## Table of mean nearest-neighbour distance and electronic permittivity for crystals of space group R3m

r2SCAN calculations in the unnamed plane-wave code give the mean nearest-neighbour distance and electronic permittivity shown below for 10 crystals of space group R3m. The mean atomic mass is taken from the formula rather than computed. Calculations of this kind do not show whether all of these crystals can be made, and some exist only on paper.

| crystal | mean atomic mass (u) | mean nearest-neighbour distance (Å) | electronic relative permittivity |
|---|---|---|---|
| Al2AsP | 40 | 2.39 | 7.757 |
| ZnBeTe2 | 82 | 2.50 | 7.331 |
| ZnBeSe2 | 58 | 2.29 | 5.955 |
| ZrSnO3 | 52 | 2.06 | 5.330 |
| BaTiO3 | 47 | 2.05 | 5.255 |
| KNaNb2O6 | 34 | 2.04 | 4.827 |
| KLiNb2O6 | 33 | 1.95 | 4.643 |
| CsKNb2O6 | 45 | 2.06 | 4.582 |
| ScSbO3 | 43 | 2.01 | 4.362 |
| Rb2IBrO6 | 47 | 2.01 | 2.969 |

A larger mean nearest-neighbour distance mostly goes with a higher electronic permittivity. An exception: CsKNb2O6 has the larger mean nearest-neighbour distance (2.06 Å against 2.04 Å for KNaNb2O6) but a lower electronic permittivity (4.582 against 4.827). Al2AsP shows the highest electronic permittivity here (7.757), while Rb2IBrO6 shows the lowest (2.969).